### Calculated maximum atomic spin moment and band gap on the k-point mesh for crystals that contain iron

The maximum atomic spin moment and band gap on the k-point mesh given here for 9 crystals that contain iron were obtained by calculation, using PBE+U as implemented in VASP. Gaps under 0.1 eV are given as zero. Please keep in mind that the mean atomic mass follows from the formula alone and did not come out of the calculations.

```json
[
  {"crystal": "GdFeCo3B", "structure": "P6/mmm", "mean atomic mass (u)": 67, "max. spin moment of an atom (μB)": 7.01, "gap on the k-point mesh (eV)": 0.0},
  {"crystal": "InFeF6", "structure": "P4_2nm", "mean atomic mass (u)": 36, "max. spin moment of an atom (μB)": 4.44, "gap on the k-point mesh (eV)": 4.0},
  {"crystal": "FeAgPbF6", "structure": "P-31c", "mean atomic mass (u)": 54, "max. spin moment of an atom (μB)": 4.42, "gap on the k-point mesh (eV)": 2.2},
  {"crystal": "CsFe2F7", "structure": "I4/mcm", "mean atomic mass (u)": 38, "max. spin moment of an atom (μB)": 4.41, "gap on the k-point mesh (eV)": 4.0},
  {"crystal": "LiFe2Ni3O8", "structure": "R3m", "mean atomic mass (u)": 30, "max. spin moment of an atom (μB)": 4.19, "gap on the k-point mesh (eV)": 0.0},
  {"crystal": "SrYFe2O5", "structure": "I4/mmm", "mean atomic mass (u)": 41, "max. spin moment of an atom (μB)": 4.13, "gap on the k-point mesh (eV)": 1.5},
  {"crystal": "LiVFeF6", "structure": "P4_2nm", "mean atomic mass (u)": 25, "max. spin moment of an atom (μB)": 3.79, "gap on the k-point mesh (eV)": 2.3},
  {"crystal": "BaFeF4", "structure": "Cmc2_1", "mean atomic mass (u)": 45, "max. spin moment of an atom (μB)": 3.77, "gap on the k-point mesh (eV)": 3.7},
  {"crystal": "AlGaFeO4", "structure": "Imma", "mean atomic mass (u)": 31, "max. spin moment of an atom (μB)": 3.73, "gap on the k-point mesh (eV)": 1.7}
]
```

Averaged over the 5 crystals that contain fluorine, the band gap on the k-point mesh is 3.2 eV. For the remaining crystals the mean is 0.8 eV. There is no clear connection between the band gap on the k-point mesh and the mean atomic mass among these crystals.